### Bulk modulus, band gap and lattice parameter a of crystals of space group Pm-3m that contain iodine

The table lists 6 crystals of space group Pm-3m that contain iodine together with their bulk modulus, band gap and lattice parameter a, as calculated with PBE in VASP 6.6.1. Unlike the other columns, the mean atomic mass comes straight from the formula rather than from the calculations.

| crystal | bulk modulus (GPa) | mean atomic mass (u) | band gap (eV) | a (Å) |
|---|---|---|---|---|
| Na4ICl3 | 21 | 40.65 | 4.4 | 5.95 |
| Na3SI | 19 | 45.59 | 2.5 | 5.32 |
| Li4I3Cl | 21 | 55.49 | 4.3 | 5.86 |
| Na4I3Cl | 17 | 63.51 | 3.8 | 6.37 |
| Ca3PI3 | 31 | 75.99 | 1.3 | 6.20 |
| Hg3SI | 27 | 152.15 | 0.0 | 5.40 |

None of the other crystals reaches the band gap of Na4ICl3, which is 4.4 eV, and none goes below that of Hg3SI, which is 0.0 eV. As a rough rule here, the higher the mean atomic mass, the smaller the band gap. A case that breaks the pattern is Li4I3Cl next to Na3SI. Its mean atomic mass is higher, 55.49 u compared with 45.59 u, and still its band gap is larger, 4.3 eV compared with 2.5 eV. For the 3 crystals that contain chlorine, the band gap comes to 4.2 eV on average, against 1.3 eV for the remaining ones.